**Computed mean nearest-neighbour distance and surface energy for a set of films with (001) faces**

Calculated values of mean nearest-neighbour distance and surface energy are reported here for 15 films with (001) faces. They were obtained with Quantum ESPRESSO at the PBE level.

\begin{tabular}{lrrrr}
\hline
crystal & crystal structure & film & mean nearest-neighbour distance (Å) & surface energy (J/m²) \\
\hline
V2B3(001) & Cmcm & 8.9 Å & 1.926 & 3.64 \\
Ti2N(001) & I4\_1/amd & 11.1 Å & 2.057 & 1.90 \\
Pt(001) & fcc & 11.9 Å & 2.780 & 1.88 \\
TaNb2CN2(001) & Immm & 14.2 Å & 2.156 & 1.65 \\
ZrHfN2(001) & I4\_1/amd & 4.6 Å & 2.219 & 1.48 \\
CoGe(001) & P2\_13 & 9.3 Å & 2.364 & 1.30 \\
Ti2NbN3(001) & I4/mmm & 19.4 Å & 2.102 & 1.30 \\
HfTiO4(001) & P2\_1/c & 10.4 Å & 1.907 & 1.05 \\
Ca2Sn(001) & Pnma & 19.2 Å & 3.218 & 0.96 \\
ScAlO3(001) & C2/m & 19.2 Å & 1.928 & 0.92 \\
Ni3Au2Sn2(001) & C2/m & 5.0 Å & 2.563 & 0.84 \\
CuF2(001) & P2\_1/c & 4.7 Å & 1.877 & 0.59 \\
CdO(001) & rock salt & 9.6 Å & 2.379 & 0.54 \\
SnF2(001) & P4\_12\_12 & 6.4 Å & 2.180 & 0.32 \\
Nb4AlTe8(001) & F-43m & 11.2 Å & 2.701 & 0.26 \\
\hline
\end{tabular}

The values of mean nearest-neighbour distance span the interval between 1.877 Å, for CuF2(001), and 3.218 Å, for Ca2Sn(001). The surface energy and the mean nearest-neighbour distance do not appear to be correlated in any obvious way for these crystals. Ti2N(001) (1.90 J/m²) and Pt(001) (1.88 J/m²) differ little in surface energy. Their mean nearest-neighbour distances, 2.057 Å and 2.780 Å, are however clearly distinct.